Computed minimum optical phonon frequency and formation energy for a set of crystals of space group P3m1

This data set lists the minimum optical phonon frequency and formation energy of 11 crystals of space group P3m1, all calculated with PET-MAD-S 1.6+D3(BJ) in UPET.

| crystal | min. optical phonon at Γ (cm⁻¹) | formation energy (eV/atom) |
|---|---|---|
| Ge4SeS7 | 20 | −0.3465 |
| Sn4Se3S5 | 18 | −0.5295 |
| CdPbSe2 | −27 | −0.5562 |
| Sn4SeS7 | 19 | −0.5754 |
| Cd4Pb2TeS5 | −25 | −0.6516 |
| TiPbN2 | 79 | −0.6701 |
| Zn2TeSe | 50 | −0.6781 |
| Zn3BeS4 | 60 | −1.0814 |
| GaAl3N4 | 136 | −1.4457 |
| CsRbSnF6 | 61 | −3.0522 |
| CsRbTiF6 | 62 | −3.5870 |

In general, the minimum optical phonon frequency runs against the formation energy: where the formation energy is higher, the minimum optical phonon frequency is usually lower. An example that runs the other way is Ge4SeS7, whose formation energy of −0.3465 eV/atom is higher than the −0.6516 eV/atom of Cd4Pb2TeS5, while its minimum optical phonon frequency, 20 cm⁻¹, is higher than the −25 cm⁻¹ found for Cd4Pb2TeS5. The minimum optical phonon frequency ranges from −27 cm⁻¹ for CdPbSe2 up to 136 cm⁻¹ for GaAl3N4. Splitting the table into the 5 crystals that contain selenium and all others gives mean minimum optical phonon frequencies of 16 cm⁻¹ and 62 cm⁻¹, respectively. Wherever a phonon table contains a negative frequency, that value denotes an imaginary mode, and the structure in question is therefore not stable as given.